The table below lists the volume per atom, band gap and density of 10 crystals of space group P2/c. All values were calculated with r2SCAN in VASP 6.6.1.

```
crystal    volume per atom (Å³)  band gap (eV)  density (g/cm³)
AlAgMo2O8                11.363            1.9            5.538
Hf2N2O                   12.373            2.5           10.763
TiAl4Mo                  15.520            0.0            4.489
TiVSi4                   13.214            0.0            4.422
TaNbAs4                  18.136            0.0            8.752
TiTaSi4                  14.212            0.0            6.643
LaNbO4                   13.762            3.9            5.949
SiGeSn2                  28.114            0.0            4.993
ZnTeO4                   11.157            1.5            6.375
ZrHfSi4                  16.276            0.0            6.497
```

The band gap and the volume per atom tend to move in opposite directions here: a larger band gap usually comes with a smaller volume per atom. Compare LaNbO4 with ZnTeO4. Although LaNbO4 has the larger band gap (3.9 eV versus 1.5 eV), its volume per atom of 13.762 Å³ is larger than the 11.157 Å³ of ZnTeO4. The 4 crystals that contain oxygen have a mean volume per atom of 12.164 Å³, compared with 17.579 Å³ for the others.